Computed mean nearest-neighbour distance, density and band gap of selected crystals that contain fluorine

The table lists the mean nearest-neighbour distance, density and band gap of 12 crystals that contain fluorine, calculated with MS2 in GPAW. The mean atomic masses listed are formula-based values, not calculation results.

<table>
<tr><th>crystal</th><th>mean nearest-neighbour distance (Å)</th><th>density (g/cm³)</th><th>band gap (eV)</th><th>mean atomic mass (u)</th></tr>
<tr><td>NaCaF3 (cubic perovskite)</td><td>2.3867</td><td>2.3</td><td>5.3</td><td>24</td></tr>
<tr><td>NaSrCO3F (P-6m2)</td><td>1.8067</td><td>2.9</td><td>3.9</td><td>27</td></tr>
<tr><td>Rb2SiF6 (Fm-3m)</td><td>2.0021</td><td>3.4</td><td>7.8</td><td>35</td></tr>
<tr><td>GeF2 (fluorite)</td><td>2.3523</td><td>4.6</td><td>3.9</td><td>37</td></tr>
<tr><td>InHF2 (P4/mmm)</td><td>1.9757</td><td>3.9</td><td>1.5</td><td>38</td></tr>
<tr><td>SbHF2 (P4/mmm)</td><td>2.1141</td><td>3.4</td><td>0.0</td><td>40</td></tr>
<tr><td>SrF2 (fluorite)</td><td>2.5154</td><td>4.3</td><td>7.3</td><td>42</td></tr>
<tr><td>CdF2 (fluorite)</td><td>2.3324</td><td>6.4</td><td>3.3</td><td>50</td></tr>
<tr><td>SnF2 (fluorite)</td><td>2.5086</td><td>5.4</td><td>3.2</td><td>52</td></tr>
<tr><td>Ag3Cl2F (I4/mmm)</td><td>2.4509</td><td>5.9</td><td>0.8</td><td>69</td></tr>
<tr><td>HgF2 (fluorite)</td><td>2.4060</td><td>9.2</td><td>1.2</td><td>80</td></tr>
<tr><td>PbF2 (fluorite)</td><td>2.5575</td><td>7.9</td><td>4.4</td><td>82</td></tr>
</table>

A larger mean nearest-neighbour distance is mostly accompanied by a higher mean atomic mass. NaCaF3 deviates from this trend: its mean nearest-neighbour distance (2.3867 Å) exceeds that of InHF2 (1.9757 Å), yet its mean atomic mass (24 u) is lower than that of InHF2 (38 u). For GeF2 2.3523 Å, SnF2 2.5086 Å, PbF2 2.5575 Å, where a single element is replaced by its heavier homologue, the mean nearest-neighbour distance rises at every step.